### Minimum direct gaps of crystals that contain oxygen

Calculated values of the minimum direct gaps for 14 crystals that contain oxygen are summarized below. The calculations used r2SCAN as implemented in VASP 6.6.1. The calculations start from structures that had been relaxed with PBEsol. The mean atomic mass is given for reference and follows from the formula, not from the calculations.

```
crystal     structure  mean atomic mass (u)  minimum direct gap (eV)
Sr2HfPbO6        Amm2                  65.7                     1.84
GeO2         P4_32_12                  34.9                     3.87
Sr3TiSnO7        I4mm                  45.1                     2.74
LaAl3O6          P3m1                  31.6                     2.99
Hf2Cd3SnO9       P3m1                  63.8                     0.92
BaCaWMoO8         I-4                  48.8                     4.25
MgZn5O6            Cm                  37.3                     1.60
Y2ScAlO6         I4/m                  34.6                     3.94
CO2            P3_121                  14.7                     7.12
SrSc2TiO6        Imm2                  32.1                     3.34
Na6S5O             P3                  26.2                     1.63
MgAs2O6       P-42_1m                  30.0                     0.56
V2O5             Pmmn                  26.0                     2.39
Zr3SiO8          R-3m                  35.8                     2.91
```

The minimum direct gap ranges from 0.56 eV for MgAs2O6 to 7.12 eV for CO2. The data give no clear sign that the mean atomic mass depends on the minimum direct gap.